### Minimum direct gap and effective hole mass of crystals of three elements

Table 1 gives calculated values of minimum direct gap and effective hole mass for 13 crystals of three elements. The calculations used PBE+D3 and were run in SIESTA. The atomic positions and cell shapes had been optimised with PBEsol in advance. The mean atomic mass is included for reference. It is obtained from the formula rather than computed.

```
crystal    structure  minimum direct gap (eV)  mean atomic mass (u)  hole mass (mₑ)
Al2In3As5       Imm2                    0.560                 77.30            0.34
AlInO3           R3c                    2.524                 37.96            3.01
Ag3IBr2       I4/mmm                    2.631                101.72            0.39
Ge2SiN4       P2_1/m                    2.885                 32.77            1.32
NaBS2         P2_1/c                    2.052                 24.48            0.76
ZnSnO3           R32                    1.383                 46.42            1.77
Ba2CaAs2      Cmc2_1                    1.025                 92.92            0.46
In8AsP7           Cm                    0.672                 75.64            0.14
Ga8AsP7           Cm                    1.020                 53.10            0.21
Al8AsP7           Cm                    0.662                 31.72            0.31
LiCuS       P4_2/mmc                    0.680                 34.18            0.30
Al3InO6           R3                    3.810                 29.18            2.24
GaAlAs2         P3m1                    0.877                 61.64            0.18
```

The data show a tendency for the effective hole mass and the minimum direct gap to move together. A crystal with a larger effective hole mass mostly has a larger minimum direct gap. The trend does not hold for Al2In3As5 relative to GaAlAs2. The effective hole mass is larger for Al2In3As5 (0.34 mₑ) than for GaAlAs2 (0.18 mₑ). The minimum direct gap of Al2In3As5 (0.560 eV) is nonetheless smaller than that of GaAlAs2 (0.877 eV). A mean minimum direct gap of 0.803 eV is found for the 6 crystals that contain arsenic. The other crystals give a mean of 2.281 eV. A single element is replaced by the next one down its group in the series Al8AsP7 0.662 eV, Ga8AsP7 1.020 eV, In8AsP7 0.672 eV. The minimum direct gap shows no steady trend across these replacements.